The table lists the band gap and formation energy of 13 crystals of space group Cm that contain nitrogen, calculated with vdW-DF-C09 in SIESTA 5.4.2. The mean atomic mass is given by the composition alone and requires no calculation of the crystal.

| crystal | band gap (eV) | formation energy (eV/atom) | mean atomic mass (u) |
|---|---|---|---|
| Al3B3Sb2N4 | 0.00 | −0.49 | 34.4 |
| ZrWN | 0.00 | −1.06 | 96.4 |
| TiWN | 0.00 | −1.17 | 81.9 |
| HfWN | 0.00 | −1.07 | 125.4 |
| AlGaIn3N5 | 0.41 | −0.56 | 51.1 |
| YAl3P2N2 | 0.74 | −1.06 | 32.5 |
| YAl3P3N | 1.10 | −0.93 | 34.6 |
| Ga5InN6 | 1.18 | −0.68 | 45.6 |
| YGa5N6 | 1.52 | −0.91 | 43.5 |
| Ta3NbN4O4 | 1.99 | −2.23 | 63.0 |
| ScGa5N6 | 2.04 | −1.00 | 39.8 |
| AlGa5N6 | 2.16 | −0.97 | 38.3 |
| YAl3N4 | 2.43 | −1.58 | 28.2 |

In these crystals, the mean atomic mass and the formation energy do not appear to be related in any clear way. The formation energy ranges from −2.23 eV/atom for Ta3NbN4O4 to −0.49 eV/atom for Al3B3Sb2N4. Replacing one element by the heavier members of its group does not change the formation energy in a single direction: TiWN −1.17 eV/atom, ZrWN −1.06 eV/atom, HfWN −1.07 eV/atom.